**Comparison of band gap and formation energy across crystals of space group R-3**

All 17 crystals of space group R-3 in the table were calculated in Quantum ESPRESSO 7.5 with PBEsol, and the band gap and formation energy given are the resulting values.

| crystal | band gap (eV) | formation energy (eV/atom) |
|---|---|---|
| La2YAlO6 | 4.39 | -3.42 |
| La2MgHfO6 | 4.39 | -3.41 |
| La4Al3GaO12 | 4.13 | -3.25 |
| MgZrO3 | 4.57 | -3.18 |
| NaNbO3 | 4.12 | -2.58 |
| La2MgBiO6 | 0.00 | -2.53 |
| Li2NbVO6 | 1.40 | -2.44 |
| CsBiF6 | 3.14 | -2.25 |
| Na2TaOsO6 | 0.00 | -2.01 |
| ZnCdC2O6 | 3.24 | -1.46 |
| LiBrF6 | 3.75 | -1.45 |
| Ir3RuO8 | 0.00 | -0.88 |
| MgCr4S6 | 0.00 | -0.77 |
| Li2NbOsS6 | 0.00 | -0.67 |
| NbAl10Mo | 0.00 | -0.25 |
| AgPS2 | 1.45 | -0.15 |
| InCu6AuS4 | 0.00 | 0.03 |

The formation energy ranges from -3.42 eV/atom for La2YAlO6 up to 0.03 eV/atom for InCu6AuS4. Crystals with a larger band gap mostly show a lower formation energy, with some exceptions.

Comparing LiBrF6 and La2MgBiO6 shows an exception. The band gap is larger for LiBrF6 (3.75 eV) than for La2MgBiO6 (0.00 eV). The formation energy, however, is higher for LiBrF6 (-1.45 eV/atom) than for La2MgBiO6 (-2.53 eV/atom). Taking only the 4 crystals that contain sulfur, the mean formation energy is -0.39 eV/atom. For the others it is -2.24 eV/atom. Bear in mind that such calculations cannot tell us whether each of these crystals can be made, and some exist only on paper.